Listed here are the change in volume per atom and distance to the site's neighbours of 11 point defects in crystals that contain chlorine. All values were obtained from PBE+D3(BJ) calculations run in the unnamed code.

| crystal | crystal structure | defect | change in volume (%) | mean distance to neighbours (Å) |
|---|---|---|---|---|
| SbI3Cl8 | P-1 | O-doped, cell of 36 atoms | -1.469 | 1.847 |
| CaMgCl4 | C2/m | Se-doped, cell of 36 atoms | 0.592 | 2.746 |
| CaCl2 | R-3m | S-doped, cell of 48 atoms | -1.710 | 2.904 |
| Cd2BrCl3 | P3m1 | S-doped, cell of 24 atoms | -1.100 | 2.603 |
| Sb4P3Cl3 | Pm | 16.7% S | -0.107 | 2.539 |
| ZrPCl | P3m1 | Se-doped, +2.4% biaxial strain in the (0001) plane, cell of 27 atoms | -1.351 | 2.729 |
| VBrCl | Cm | S-doped, cell of 36 atoms | -1.164 | 2.328 |
| Al2PBrCl2 | P2/m | Zr-doped, cell of 24 atoms | 1.359 | 2.553 |
| Zr2TiSnN4Cl4 | Fmm2 | Hf-doped, cell of 36 atoms | -0.097 | 2.126 |
| CuHClF | R3m | Pb-doped, −1% biaxial strain in the (0001) plane, cell of 32 atoms | 2.098 | 2.614 |
| Ti2BrN2Cl | Pmm2 | S-doped, cell of 24 atoms | -0.924 | 2.409 |

Of all entries, S-doped CaCl2 has the largest distance to the site's neighbours, at 2.904 Å, while O-doped SbI3Cl8 has the smallest distance to the site's neighbours, at 1.847 Å. Within this table, distance to the site's neighbours cannot be predicted from change in volume per atom in any evident way.